### Computed density of states near the Fermi level and Fermi velocity across crystals with the rock-salt structure

This page gives calculated density of states near the Fermi level and Fermi velocity for 8 crystals with the rock-salt structure. The calculations were done in FLEUR at the LDA (VWN) level. We relaxed the structures with PBE first and then ran the calculations on them. Unlike the other columns, the mean atomic mass needs no calculation beyond the formula.

| crystal | DOS within 0.2 eV of the Fermi level (states/eV per atom) | mean Fermi velocity (×10⁵ m/s) | mean atomic mass (u) |
|---|---|---|---|
| YBi | 0.153 | 6.941 | 149 |
| TaC | 0.324 | 9.339 | 96 |
| ZrN | 0.338 | 10.108 | 53 |
| NbC | 0.372 | 7.993 | 52 |
| LaO | 0.528 | 6.692 | 77 |
| NdS | 5.806 | 0.483 | 88 |
| NdSe | 5.912 | 0.445 | 112 |
| NdTe | 8.163 | 0.322 | 136 |

The highest Fermi velocity in the table belongs to ZrN (10.108 ×10⁵ m/s), the lowest Fermi velocity to NdTe (0.322 ×10⁵ m/s). On the whole, the Fermi velocity and the density of states near the Fermi level move in opposite directions: a higher Fermi velocity tends to come with a lower density of states near the Fermi level. ZrN and YBi do not follow this. The Fermi velocity of ZrN is higher (10.108 ×10⁵ m/s versus 6.941 ×10⁵ m/s), but its density of states near the Fermi level of 0.338 states/eV per atom is higher than the 0.153 states/eV per atom of YBi. If we split the table, the 3 crystals that contain neodymium average 0.417 ×10⁵ m/s in Fermi velocity, and the remaining ones 8.215 ×10⁵ m/s.